# Calculated maximum atomic spin moment, volume per atom and formation energy of crystals that contain silver

Below are 11 crystals that contain silver with their maximum atomic spin moment, volume per atom and formation energy. The values come from calculations with PBE+U, run in VASP. The calculations do not give the mean atomic mass. The formula does.

```
crystal,structure,max. spin moment of an atom (μB),mean atomic mass (u),volume per atom (Å³),formation energy (eV/atom)
Gd3ZnGa8Ag2,Immm,6.97,94,19.4,-0.441
Eu6Ag16C,Im-3m,6.74,115,22.5,-0.174
VMnAg2F7,Imma,4.67,41,14.8,-2.433
Na5Mn3AgO6,C2/c,4.51,32,14.3,-1.555
MnCoAgF6,P321,4.08,37,13.2,-2.225
MnAgOF3,P2_1,3.48,39,13.3,-1.934
CrCuAgO3,Pnna,2.95,45,11.6,-1.243
CrAg2I6O18,R-3,2.17,49,15.4,-0.870
VCrAgO5,Pmn2_1,2.15,36,13.5,-1.765
CrAg8O6,P6_3cm,1.91,67,15.5,-0.546
VAg3F8,Cmcm,0.96,44,16.0,-2.076
```

The mean atomic mass and the formation energy tend to rise together. A higher mean atomic mass mostly goes with a higher formation energy. Compare VMnAg2F7 and Na5Mn3AgO6. VMnAg2F7 has a higher mean atomic mass, 41 u against 32 u. Yet its formation energy is lower, -2.433 eV/atom against -1.555 eV/atom. The formation energy is highest for Eu6Ag16C (-0.174 eV/atom) and lowest for VMnAg2F7 (-2.433 eV/atom). The mean formation energy is -2.167 eV/atom for the crystals that contain fluorine. There are 4 of them. The mean for all other crystals is -0.942 eV/atom.